## Table of density of states near the Fermi level and maximum atomic spin moment for crystals of space group P-6m2

Please find below the density of states near the Fermi level and maximum atomic spin moment of 15 crystals of space group P-6m2, which I calculated with LDA in FLEUR. Before these calculations, the structures were relaxed with rev-vdW-DF2.

\begin{tabular}{lrr}
\hline
crystal & DOS within 0.2 eV of the Fermi level (states/eV per atom) & max. spin moment of an atom (μB) \\
\hline
FeSbTe2S2 & 0.684 & 1.25 \\
VWSe4 & 0.443 & 0.55 \\
NbFeSe4 & 0.732 & 1.52 \\
ReWSe4 & 0.628 & 0.00 \\
VMoSe2S2 & 0.661 & 0.01 \\
VReSe4 & 0.939 & 0.24 \\
CrPCl & 0.801 & 3.42 \\
ReSnTe2S2 & 0.552 & 0.00 \\
TaFeTe2S2 & 1.119 & 1.36 \\
ReWS4 & 0.621 & 0.00 \\
VMoS4 & 0.540 & 0.00 \\
VMoP2I2 & 1.038 & 1.28 \\
ReMoSe4 & 0.621 & 0.00 \\
NbFeTe2S2 & 1.102 & 1.37 \\
MoSbF & 0.856 & 1.39 \\
\hline
\end{tabular}

- The density of states near the Fermi level ranges from 0.443 states/eV per atom for VWSe4 to 1.119 states/eV per atom for TaFeTe2S2.
- The maximum atomic spin moment and the density of states near the Fermi level tend to rise together: crystals with a larger maximum atomic spin moment mostly show a higher density of states near the Fermi level.
- For VWSe4 and ReWSe4 the tendency is reversed. The maximum atomic spin moment is 0.55 μB for VWSe4 and 0.00 μB for ReWSe4, while the density of states near the Fermi level is 0.443 states/eV per atom and 0.628 states/eV per atom, so that the density of states near the Fermi level of VWSe4 is lower despite its larger maximum atomic spin moment.
- Taking separately the 3 crystals that contain tungsten, I find a mean density of states near the Fermi level of 0.564 states/eV per atom, compared with 0.804 states/eV per atom for the other crystals.